### Films that contain germanium: computed density of states near the Fermi level and surface energy

The calculations covered 11 films that contain germanium. They were done in the unnamed plane-wave code with r2SCAN+rVV10. The table records the density of states near the Fermi level and surface energy for each.

| crystal | crystal structure | film | DOS within 0.2 eV of the Fermi level (states/eV per atom) | surface energy (J/m²) |
|---|---|---|---|---|
| ThRu2Ge2(100) | I4/mmm | 8.5 Å | 0.65 | 2.21 |
| NiGe(100) | Pnma | 5.3 Å | 0.58 | 2.02 |
| YRh2Ge2(100) | I4/mmm | 4.1 Å | 0.74 | 1.89 |
| NiPtSiGe(010) | P2_1/m | 7.1 Å | 0.51 | 1.85 |
| ZrFe6Ge4(0001) | R-3m | 19.7 Å | 0.46 | 1.79 |
| Th2SiGe(010) | Pmc2_1 | 17.6 Å | 0.71 | 1.71 |
| Pt2SiGe(010) | P2_1/m | 7.3 Å | 0.35 | 1.66 |
| NiPdSiGe(001) | P2_1/m | 18.0 Å | 0.34 | 1.62 |
| HfTiSi2Ge2(110) | F222 | 4.3 Å | 0.46 | 1.50 |
| MoGeO2(11-20) | R-3m | 8.4 Å | 0.28 | 1.33 |
| Cu3Ge(0001) | P6_3/mmc | 12.5 Å | 0.28 | 1.30 |

Density of states near the Fermi level and surface energy tended to rise together. A higher density of states near the Fermi level usually came with a higher surface energy. The tendency failed for YRh2Ge2(100) and ThRu2Ge2(100). YRh2Ge2(100) had a higher density of states near the Fermi level (0.74 states/eV per atom against 0.65 states/eV per atom). But its surface energy of 1.89 J/m² was lower than the 2.21 J/m² of ThRu2Ge2(100).